## Band gap, transverse speed of sound, density and maximum zone-centre phonon frequency without LO shift of crystals that contain gallium

With LDA in GPAW, the band gap, transverse speed of sound, density and maximum zone-centre phonon frequency without LO shift were calculated for 21 crystals that contain gallium. The table collects the results. Compared with measurements, LDA usually underestimates volumes slightly. The densities are therefore slightly too high.

| crystal | structure | band gap (eV) | transverse speed of sound (km/s) | density (g/cm³) | max. phonon at Γ, no LO shift (cm⁻¹) |
|---|---|---|---|---|---|
| Li3Ga | Fm-3m | 0.00 | 2.772 | 2.522 | 399.1 |
| BeGaAgS3 | P-1 | 1.84 | 2.275 | 4.155 | 635.8 |
| AlGaSbP | Pmm2 | 0.28 | 2.986 | 4.356 | 405.7 |
| LiGaSe2 | I-42d | 2.13 | 2.013 | 4.361 | 365.0 |
| GaAlAs2 | P3m1 | 0.74 | 3.009 | 4.579 | 360.8 |
| GaInP2 | P3m1 | 0.63 | 2.986 | 4.596 | 365.3 |
| AlGaBAs3 | P3m1 | 0.32 | 3.303 | 4.765 | 636.9 |
| Ga4SbAs2P | P-42m | 0.17 | 2.843 | 5.251 | 339.7 |
| GaAs | wurtzite | 0.45 | 2.851 | 5.381 | 274.9 |
| ScAlGaN3 | P3m1 | 1.28 | 5.558 | 5.387 | 728.5 |
| AlGaIn2Sb4 | P-42m | 0.15 | 2.186 | 5.532 | 304.7 |
| GaSb | zinc blende | 0.15 | 2.416 | 5.747 | 228.2 |
| GaInSb2 | P-4m2 | 0.00 | 2.074 | 5.861 | 207.8 |
| GaN | wurtzite | 2.01 | 4.186 | 6.043 | 719.6 |
| LaGa2 | P6/mmm | 0.00 | 2.896 | 6.831 | 254.2 |
| VGa | P4/mmm | 0.00 | 2.902 | 7.582 | 293.8 |
| TiGaNi2 | Heusler | 0.00 | 2.706 | 8.185 | 261.1 |
| Ga2Pd | antifluorite | 0.00 | 1.627 | 8.203 | 187.1 |
| AlGaAu | half-Heusler | 0.00 | 1.845 | 9.114 | 239.3 |
| Ga2NiRu | P4/mmm | 0.00 | 2.947 | 10.042 | 250.6 |
| ZnGaAu | half-Heusler | 0.00 | 1.020 | 10.405 | 167.6 |

The highest transverse speed of sound in the table belongs to ScAlGaN3, at 5.558 km/s, and the lowest to ZnGaAu, at 1.020 km/s. Sorting by transverse speed of sound brings out a trend: the maximum zone-centre phonon frequency without LO shift is mostly higher where the transverse speed of sound is higher, even if not in every case. Against this tendency, Ga2NiRu has a higher transverse speed of sound than BeGaAgS3 (2.947 km/s against 2.275 km/s) but a lower maximum zone-centre phonon frequency without LO shift (250.6 cm⁻¹ against 635.8 cm⁻¹).